**Calculated band gap, formation energy and density of crystals that contain zirconium**

For 7 crystals that contain zirconium I computed the band gap, formation energy and density with vdW-DF3-opt1. The calculations were carried out in Quantum ESPRESSO, and the table summarizes the results.

```
crystal    structure  band gap (eV)  formation energy (eV/atom)  density (g/cm³)
MgZrN2          P3m1            2.2                       −1.53              4.7
Zr2TeSeS2         Pm            0.0                       −1.42              5.0
ZrZnN2          P3m1            2.1                       −1.12              6.3
ZrCdN2          P3m1            1.3                       −0.92              7.0
ZrCuN2          P3m1            0.0                       −0.74              6.4
Zr2TaGe6        C222            0.0                       −0.48              8.6
ZrTaV4         F-43m            0.0                       −0.01              8.6
```

In this set, the formation energy is highest for ZrTaV4 and lowest for MgZrN2, at −0.01 eV/atom and −1.53 eV/atom respectively. As a rule, though not without exception, a crystal with a higher formation energy also has a higher density here. The trend breaks down for ZrCuN2 relative to ZrCdN2. Its formation energy is higher, at −0.74 eV/atom against −0.92 eV/atom, but its density is lower, at 6.4 g/cm³ against 7.0 g/cm³.